A table of minimum optical phonon frequency, Young's modulus, longitudinal speed of sound and Debye temperature for crystals of four elements

The table below lists the minimum optical phonon frequency, Young's modulus, longitudinal speed of sound and Debye temperature of 17 crystals of four elements, all calculated with MACE-MPA-0 in MACE 0.3.16.

| crystal | structure | min. optical phonon at Γ (cm⁻¹) | Young's modulus (GPa) | longitudinal speed of sound (km/s) | elastic Debye temperature (K) |
|---|---|---|---|---|---|
| SrCaHf2O6 | Fm-3m | -205.63 | 238.13 | 6.5 | 508.18 |
| ZrHf2SnO8 | R3m | 83.35 | 256.04 | 6.5 | 499.85 |
| CoIrRuW | Pmmm | 113.55 | 466.40 | 5.9 | 466.75 |
| Sc2Al4FeGe2 | I4/mmm | 91.54 | 140.92 | 6.3 | 463.32 |
| MnCoNiPt | Pmmm | 146.76 | 268.63 | 5.3 | 421.69 |
| FeNi4Pd2Pt | P4mm | 100.94 | 214.42 | 5.2 | 382.18 |
| ZrNbSiGe | Pmmm | -60.77 | 147.35 | 5.6 | 368.60 |
| FePdAs2Se2 | P2_1 | 90.18 | 148.61 | 5.0 | 358.87 |
| ScInCu2O4 | C2/m | 80.61 | 94.43 | 5.6 | 357.62 |
| Cd4SiSnO8 | F-43m | 49.27 | 96.06 | 5.1 | 329.87 |
| Ni5Ru2Si2Ge2 | P3m1 | 44.93 | 108.98 | 5.2 | 314.45 |
| ZrSi2GeO8 | C2 | 56.39 | 36.85 | 3.7 | 308.70 |
| In3B2As3P2 | R3m | 26.56 | 62.42 | 4.5 | 258.72 |
| SiGePbC | P3m1 | 63.23 | 55.15 | 3.7 | 215.70 |
| GaTlAsP | Pmm2 | 47.68 | 55.86 | 3.7 | 208.64 |
| MgHgTeSe | R3m | 38.47 | 36.71 | 3.2 | 165.16 |
| HgSiSbN | P3m1 | 29.44 | 32.59 | 3.4 | 155.87 |

Of all entries, SrCaHf2O6 has the highest Debye temperature at 508.18 K, and HgSiSbN has the lowest Debye temperature at 155.87 K. There is a general tendency for the Debye temperature to be higher in crystals whose longitudinal speed of sound is higher. Exceptions exist. For ScInCu2O4, the longitudinal speed of sound is 5.6 km/s and the Debye temperature 357.62 K, for FeNi4Pd2Pt they are 5.2 km/s and 382.18 K, so the longitudinal speed of sound of ScInCu2O4 is higher while its Debye temperature is lower. Ni5Ru2Si2Ge2 also breaks the pattern relative to FePdAs2Se2. With 5.2 km/s, its longitudinal speed of sound is higher than the 5.0 km/s of FePdAs2Se2, while its Debye temperature is lower, at 314.45 K compared with 358.87 K.

Negative values in the phonon frequency table are imaginary frequencies. Where they appear, the structure is not stable as given. Keep in mind that a calculation like this cannot show whether each crystal can be made. Some are known only on paper.